This table contains 6 films that contain gallium. Their minimum direct gap, electron affinity and ionisation energy were computed in GPAW 26.7.0 with RPBE. Relaxation of the crystal structures was carried out earlier with LDA.

| crystal | crystal structure | film | minimum direct gap (eV) | electron affinity (eV) | ionisation energy (eV) |
|---|---|---|---|---|---|
| AlGa3O6(100) | – | 12 Å, Al at the surface | 2.81 | 3.85 | 6.65 |
| Ga2O3(100) | – | 12 Å, Ga at the surface | 2.47 | 4.49 | 6.95 |
| GaInAsN(11-20) | R3m | 7.1 Å | 0.48 | 4.18 | 4.40 |
| Ga2Te3(010) | Cc | 14.2 Å | 0.50 | 4.04 | 4.54 |
| Ga3InO6(100) | – | 12 Å, In at the surface | 2.37 | 4.22 | 6.59 |
| ScAl2GaN4(110) | – | 8 Å, Ga at the surface | 1.44 | 3.36 | 4.72 |

The smallest minimum direct gap was calculated for GaInAsN(11-20) and the largest for AlGa3O6(100), with values of 0.48 eV and 2.81 eV respectively. Crystals with a larger minimum direct gap tend to have a higher ionisation energy as well. An exception is found in AlGa3O6(100) and Ga2O3(100): the minimum direct gap of AlGa3O6(100) is larger (2.81 eV against 2.47 eV), yet its ionisation energy is lower (6.65 eV against 6.95 eV). Among the crystals, 3 contain oxygen. Their mean minimum direct gap is 2.55 eV, against 0.81 eV for the remainder.